Computed longitudinal speed of sound, elastic constant C44 and shear modulus for crystals of three elements

For 9 crystals of three elements, we calculated the longitudinal speed of sound, elastic constant C44 and shear modulus with PET-OMat-S, using UPET 0.3.1, and the results are collected in the table below.

\begin{tabular}{lrrr}
\hline
crystal & longitudinal speed of sound (km/s) & C44 (GPa) & shear modulus (GPa) \\
\hline
VCoSi4 (R-3m) & 7.2 & 114.83 & 65 \\
In4AsP3 (P-43m) & 4.5 & 39.65 & 30 \\
Al2TeS2 (I4\_1md) & 3.9 & 17.41 & 17 \\
InNi2Cu (P-6m2) & 4.7 & 34.12 & 41 \\
ThPtPb (P-62m) & 3.3 & 34.68 & 36 \\
Al2Cu5Rh (R-3m) & 5.0 & 32.28 & 32 \\
Ga3P2N (P3m1) & 5.9 & 47.91 & 52 \\
ZnHg3Se4 (P-43m) & 3.1 & 24.41 & 17 \\
Ni2PCl (P-4m2) & 4.7 & 17.82 & 23 \\
\hline
\end{tabular}

In general, the longitudinal speed of sound is higher where the shear modulus is higher, although the trend is not strict. An exception is ThPtPb: its shear modulus is higher than that of Ni2PCl (36 GPa against 23 GPa), yet its longitudinal speed of sound is lower (3.3 km/s against 4.7 km/s).